Crystals of space group I4mm: calculated mean nearest-neighbour distances

Listed below are the mean nearest-neighbour distances of 11 crystals of space group I4mm, as calculated using SevenNet-l3i5 and the SevenNet code. The mean atomic mass is not a calculated quantity but follows directly from the chemical formula.

| crystal | mean atomic mass (u) | mean nearest-neighbour distance (Å) |
|---|---|---|
| BaCuSnSe4 | 91 | 2.76 |
| TaNb3Zn2Ge4Sb2 | 94 | 2.73 |
| TaNb3Ge4Sb2As2 | 95 | 2.72 |
| SmPtSi3 | 86 | 2.54 |
| InBiSeO2 | 87 | 2.43 |
| CoNiIrSi6 | 53 | 2.34 |
| ZrHfPb2O6 | 78 | 2.15 |
| TaNbCrC3 | 60 | 2.12 |
| NaLaVO4 | 40 | 2.06 |
| WMo2TeO12 | 43 | 1.88 |
| W3MoO12 | 52 | 1.87 |

The mean nearest-neighbour distance ranges from 1.87 Å for W3MoO12 to 2.76 Å for BaCuSnSe4. There is a tendency for the mean atomic mass to increase along with the mean nearest-neighbour distance: crystals with a larger mean nearest-neighbour distance mostly have a higher mean atomic mass. Not all crystals follow this pattern. The mean nearest-neighbour distance is larger for BaCuSnSe4 (2.76 Å) than for TaNb3Ge4Sb2As2 (2.72 Å), whereas the mean atomic mass of BaCuSnSe4 (91 u) is lower than that of TaNb3Ge4Sb2As2 (95 u).